For 10 elemental crystals, mean nearest-neighbour distance and Drude plasma energy were computed with VASP 6.6.1 at the r2SCAN level and are collected below.

| crystal | structure | mean nearest-neighbour distance (Å) | Drude plasma energy (eV) |
|---|---|---|---|
| V | bcc | 2.5860 | 8.2 |
| Os | hcp | 2.6782 | 8.6 |
| Nb | Fddd | 2.7389 | 7.7 |
| Pd | fcc | 2.7672 | 7.3 |
| In | Cmcm | 3.2684 | 10.2 |
| Sn | Fmmm | 3.2771 | 11.3 |
| Tl | bcc | 3.3902 | 8.4 |
| Pb | bcc | 3.4215 | 9.8 |
| Pb | fcc | 3.5332 | 9.5 |
| La | hcp | 3.7268 | 4.9 |

Within this table, mean nearest-neighbour distance gives little indication of Drude plasma energy.